Table of net spin moments per atom for crystals that contain oxygen

For 10 crystals that contain oxygen, the net spin moments per atom were calculated with PBE+U in VASP 6.6.1. The results are listed in the table below. Unlike the calculated properties, the mean atomic mass requires nothing beyond the formula.

```
crystal,structure,mean atomic mass (u),net moment per atom (μB)
Rb2V2Ga2O7,Imm2,40.33,0.000
Sr2Ni2CuO5,Cmmm,43.62,0.000
CdFeTe3O8,C2,52.23,0.000
RbNb2FeO7,Pmc2_1,39.92,0.000
Ca2ScCoO5,Ima2,29.34,0.000
Cd3Ni3B4O12,R3,34.02,0.091
SrTi2V2O9,P1,30.66,0.143
Cs2V2Bi2O7,Imm2,69.05,0.308
Mn2CoWO6,R3,44.86,0.700
NbMn7O12,Cm,33.47,1.500
```

The table shows no clear relation between net spin moment per atom and mean atomic mass.